Below are 8 crystals with the zinc-blende structure with their shear modulus, elastic constant C44 and band gap. Each value was calculated in SIESTA 5.4.2 with vdW-DF-cx.

```
crystal  shear modulus (GPa)  C44 (GPa)  band gap (eV)
HgSe                    6.50      12.96            0.0
GePb                   16.64      20.33            0.0
InAs                   25.24      33.73            0.0
GeSn                   30.25      37.85            0.0
ZnO                    42.74      66.86            0.8
SiGe                   54.79      67.18            0.6
SnC                    80.05     104.79            0.7
SiC                   186.63     242.56            1.3
```

In most cases, the shear modulus is higher where the band gap is larger. This is a tendency, not a rule. The trend does not hold for ZnO and SiGe. Band gap: 0.8 eV for ZnO, 0.6 eV for SiGe. Shear modulus: 42.74 GPa for ZnO, 54.79 GPa for SiGe. So ZnO has the larger band gap, but its shear modulus is lower.